**Crystals of space group Cm: calculated effective hole masses**

We report the effective hole masses of 18 crystals of space group Cm, calculated at the r2SCAN level with GPAW 26.7.0. All structures had been relaxed with PBE before these calculations. The mean atomic mass is set by the formula, not by the calculations.

| crystal | mean atomic mass (u) | hole mass (mₑ) |
|---|---|---|
| AlGa5As6 | 68.8 | 0.12 |
| In2AsP | 83.9 | 0.06 |
| Ga5InP6 | 54.1 | 0.27 |
| Al2GaAsP2 | 43.4 | 0.34 |
| Al8As5P3 | 42.7 | 0.29 |
| AlGa3AsP3 | 50.5 | 0.23 |
| Ga2AsP | 61.3 | 0.16 |
| Al4AsP3 | 34.5 | 0.34 |
| GaInN2 | 53.1 | 0.22 |
| AlGa5N6 | 38.3 | 0.48 |
| Al2Ga2Sb3As | 79.2 | 0.13 |
| AlGaIn2N4 | 47.8 | 0.33 |
| Al2AsP | 40.0 | 0.31 |
| Si11Ge | 31.8 | 0.21 |
| AlGa2SbAs2 | 73.0 | 0.13 |
| Si11Sn | 35.6 | 0.21 |
| InAlN2 | 42.5 | 0.44 |
| Al2Ga2AsP3 | 45.2 | 0.32 |

- The effective hole mass ranges from 0.06 mₑ for In2AsP to 0.48 mₑ for AlGa5N6.
- Crystals with a larger effective hole mass tend to have a lower mean atomic mass.
- For AlGaIn2N4 and Si11Ge the pattern is reversed: AlGaIn2N4 leads in effective hole mass (0.33 mₑ against 0.21 mₑ), yet its mean atomic mass is higher (47.8 u against 31.8 u).